**Results for crystals that contain lutetium: volume per atom and maximum zone-centre phonon frequency without LO shift**

The table below lists the volume per atom and maximum zone-centre phonon frequency without LO shift of 10 crystals that contain lutetium, calculated with PBE in VASP.

```
crystal	structure	volume per atom (Å³)	max. phonon at Γ, no LO shift (cm⁻¹)
LuSbO4	P2_12_12	12.90	682.1
LuInAu2	Heusler	20.83	110.4
LaLuO3	I4/mcm	14.65	747.6
LuScIn2N4	Cm	12.86	558.9
LuNi2Ge2	I4/mmm	15.86	261.3
LuTaO4	Cmmm	12.95	793.8
LaLuS3	P2_1/m	24.75	328.3
LuTlTe2	R-3m	34.22	133.0
CsLuS2	R-3m	28.30	269.6
LaLuAl2O6	I-42m	10.59	742.0
```

Crystals with a higher maximum zone-centre phonon frequency without LO shift tend to have a smaller volume per atom. One exception is LaLuO3, whose maximum zone-centre phonon frequency without LO shift of 747.6 cm⁻¹ is higher than the 558.9 cm⁻¹ of LuScIn2N4, whilst its volume per atom, 14.65 Å³, is larger than 12.86 Å³. Of all crystals in the table, LuTaO4 has the highest maximum zone-centre phonon frequency without LO shift (793.8 cm⁻¹), and LuInAu2 has the lowest maximum zone-centre phonon frequency without LO shift (110.4 cm⁻¹). On average, the maximum zone-centre phonon frequency without LO shift is 741.4 cm⁻¹ for the 4 crystals that contain oxygen. For the remaining crystals it is 276.9 cm⁻¹.